Below are 14 crystals that contain molybdenum with their densities. We computed them with PBEsol, using VASP. The column with mean atomic mass needs no calculation. The formula fixes it.

| crystal | structure | mean atomic mass (u) | density (g/cm³) |
|---|---|---|---|
| Ta6Mo | C2/m | 168.8 | 16.21 |
| Ta2WMo2 | I4mm | 147.5 | 15.12 |
| TaW2Mo3 | Pm | 139.4 | 14.65 |
| HfMoN2 | P-3m1 | 75.6 | 11.77 |
| V2WMo | Heusler | 95.4 | 11.23 |
| WMoSb2P2 | Cm | 97.5 | 9.08 |
| TaNbMo2As8 | Cm | 88.8 | 8.59 |
| AlCo2Mo | Heusler | 60.2 | 8.13 |
| VW2MoSi8 | Cmmm | 61.6 | 7.77 |
| InMo3Te3 | P6_3/m | 112.2 | 7.60 |
| Ti2MoN3 | P-3m1 | 39.0 | 6.83 |
| Ti2TaNbMo2Si12 | C2 | 49.9 | 6.01 |
| MnMoS3 | P2_1/m | 49.4 | 4.87 |
| Mg2MoN2F | P-6m2 | 31.9 | 4.68 |

Where the mean atomic mass is higher, the density is usually higher too. Not all crystals follow this. InMo3Te3 has a higher mean atomic mass than HfMoN2, 112.2 u against 75.6 u. Its density, 7.60 g/cm³, is still lower than the 11.77 g/cm³ of HfMoN2. Why is InMo3Te3 less dense than HfMoN2 when its atoms are heavier? Its atoms take up more room: 24.5 Å³ per atom against 10.7 Å³. Density is mean atomic mass over volume per atom.